Crystals of space group P-3m1 and their density and mean nearest-neighbour distance

I ran MACE-MPA-0+D3(BJ) calculations in MACE for 17 crystals of space group P-3m1. The table gives their density and mean nearest-neighbour distance. The mean atomic mass is simply taken from the composition.

```
crystal     density (g/cm³)  mean atomic mass (u)  mean nearest-neighbour distance (Å)
HfSeS                  7.06                    97                               2.5757
ZrSn4Se10              5.88                    90                               2.7132
Lu2O3                 10.62                    80                               2.2035
Gd2O3                  8.54                    72                               2.3075
MoSeS                  6.02                    69                               2.4508
BaSr2Hf3O9             7.74                    66                               2.2302
HfSn4S10               4.90                    65                               2.5669
Ga2NiS4                4.12                    47                               2.2787
K3TaSb2O9              5.93                    46                               2.1634
HfSiO4                 3.30                    45                               1.7513
BaSr2Ti3O9             5.40                    40                               2.1305
YSc2N3                 4.96                    37                               2.2941
ZnAl2SnO6              4.97                    33                               1.9007
Al2CdSiO6              4.48                    29                               1.8444
Mg3ZnSi2O8             3.62                    23                               1.7780
SiCO4                  2.11                    17                               1.4536
Li2MgO2                2.73                    14                               1.9670
```

Crystals with a larger mean nearest-neighbour distance mostly have a higher mean atomic mass as well. It is a tendency, not a strict rule. HfSn4S10 is one case that doesn't fit. Its mean nearest-neighbour distance of 2.5669 Å is larger than the 2.2035 Å of Lu2O3. Its mean atomic mass of 65 u is lower than the 80 u of Lu2O3.

Gd2O3 has a mean nearest-neighbour distance of 2.3075 Å and YSc2N3 one of 2.2941 Å, nearly the same. The mean atomic mass is 72 u for Gd2O3 but 37 u for YSc2N3. ZrSn4Se10 has the largest mean nearest-neighbour distance in the table, at 2.7132 Å. SiCO4 has the smallest, at 1.4536 Å.